Calculated effective hole mass and band gap of 11 crystals that contain yttrium are collected in the table. All values were obtained with LDA (VWN) in FLEUR. Prior to these calculations, the structures were relaxed with PBEsol.

| crystal | hole mass (mₑ) | band gap (eV) |
|---|---|---|
| La4Y2O9 (C2/m) | 1.7 | 3.701 |
| YAlO3 (P3m1) | 1.3 | 2.859 |
| YInN2 (R-3m) | 0.6 | 1.669 |
| YScN2 (P3m1) | 0.4 | 1.165 |
| KYTe2 (R-3m) | 0.3 | 1.095 |
| CsYTe2 (R-3m) | 0.3 | 1.073 |
| YScGaN3 (Imm2) | 0.6 | 0.847 |
| Y2ScInN4 (R3m) | 0.4 | 0.758 |
| Y2GaN3 (I4/mmm) | 0.4 | 0.583 |
| YScInN3 (I4mm) | 0.4 | 0.546 |
| YAlN2 (P4/mmm) | 0.2 | 0.503 |

Values of the band gap lie between 0.503 eV, for YAlN2, and 3.701 eV, for La4Y2O9. A larger effective hole mass is, in most cases, accompanied by a larger band gap. YScGaN3 departs from this trend. Its effective hole mass is larger than that of YScN2 (0.6 mₑ against 0.4 mₑ), yet its band gap is smaller (0.847 eV against 1.165 eV). Averaged over the 7 crystals that contain nitrogen, the band gap is 0.867 eV, against 2.182 eV for the other crystals.

LDA (VWN) usually gives band gaps smaller than measured values.